The table lists the formation energy and volume per atom of 13 crystals that contain silver, calculated with WC in GPAW.

| crystal | formation energy (eV/atom) | volume per atom (Å³) |
|---|---|---|
| AlAgS2 (P3m1) | -0.742 | 17.959 |
| LiIn2AgS4 (I-4) | -0.694 | 23.227 |
| In2CuAgS4 (I-4) | -0.473 | 22.302 |
| CdCuAgSiSe4 (I-4) | -0.334 | 23.450 |
| TiAlCoAg (P4mm) | -0.315 | 14.111 |
| Cu2AgPSe4 (I-42m) | -0.119 | 21.376 |
| Cu2Ag2TeSe (P4mm) | -0.011 | 18.207 |
| Ag3Pt (Cu3Au type) | 0.008 | 16.244 |
| TaCuAgPt (Pmmm) | 0.015 | 15.623 |
| InAgSn2 (P-6m2) | 0.042 | 25.314 |
| AgPt (P4/mmm) | 0.050 | 15.862 |
| Ag3P (ReO3 type) | 0.298 | 26.435 |
| CoAg (CsCl type) | 0.550 | 13.755 |

Of the crystals in the table, CoAg has the highest formation energy at 0.550 eV/atom, and AlAgS2 has the lowest, at -0.742 eV/atom. The formation energy does not follow the volume per atom in any clear way for these crystals. Taking the 3 crystals that contain sulfur as a group, their mean formation energy is -0.636 eV/atom. The remaining crystals average 0.018 eV/atom.